### Crystals that contain platinum: band gaps

The following table gives calculated band gaps for 9 crystals that contain platinum. The calculations used HSE06 and were carried out with VASP 6.6.1. The crystal structures were relaxed beforehand with PBEsol. Mean atomic masses are derived from the formulas and do not depend on the calculations.

| crystal | structure | band gap (eV) | mean atomic mass (u) |
|---|---|---|---|
| Li2PtH4 | I4/mmm | 2.88 | 30.4 |
| Ba2PtH6 | Cmce | 2.58 | 52.9 |
| Sr2PtTeO6 | C2/m | 3.89 | 59.4 |
| PtP2 | Pa-3 | 1.81 | 85.7 |
| PtAsN | P2_13 | 1.46 | 94.7 |
| Ba2NiPtSe6 | P-3m1 | 0.00 | 100.2 |
| ZrPtSi | half-Heusler | 1.81 | 104.8 |
| Sc2PdPtSb2 | P-4m2 | 0.53 | 105.8 |
| LuPtBi | half-Heusler | 0.00 | 193.0 |

The mean atomic mass and the band gap broadly move in opposite directions: where the mean atomic mass is higher, the band gap is usually smaller. One case that departs from this is ZrPtSi, whose mean atomic mass of 104.8 u exceeds the 94.7 u of PtAsN, while its band gap of 1.81 eV is larger than the 1.46 eV of PtAsN.